Below are formation energy and elastic constant C44 for 12 crystals of space group P4/mmm that contain oxygen. The values were computed with PBE, using Quantum ESPRESSO. Mean atomic mass is fixed by the formula and is not a calculated quantity.

```
crystal,formation energy (eV/atom),C44 (GPa),mean atomic mass (u)
Mg3ZnO4,-2.34,122.56,25
Ba2TaAlO6,-2.93,118.58,58
Ba2NbAlO6,-2.87,115.77,49
Ba2AlSbO6,-2.33,114.13,52
Ca2NbAlO6,-2.91,79.51,30
ZrTiPb2O6,-2.33,77.06,65
Na2TaNbO6,-2.55,76.90,42
Ba2ZrPbO6,-2.45,70.45,67
BaPbO2,-1.74,35.08,94
BaSrSeO,-2.05,22.91,80
LiAgO,-0.90,19.01,44
LiHgO,-0.86,18.08,75
```

Crystals with a higher elastic constant C44 mostly have a lower formation energy. The tendency does not hold for Mg3ZnO4 and Ca2NbAlO6. Although the elastic constant C44 of Mg3ZnO4 (122.56 GPa) is higher than that of Ca2NbAlO6 (79.51 GPa), its formation energy (−2.34 eV/atom) is higher than that of Ca2NbAlO6 (−2.91 eV/atom). The highest elastic constant C44 belongs to Mg3ZnO4, at 122.56 GPa. The lowest belongs to LiHgO, at 18.08 GPa. Mean elastic constant C44: 107.00 GPa for the 4 crystals that contain aluminium, 55.26 GPa for the rest.

Not all of these crystals are known to be makeable. Calculations of this kind cannot show this, and some exist only on paper.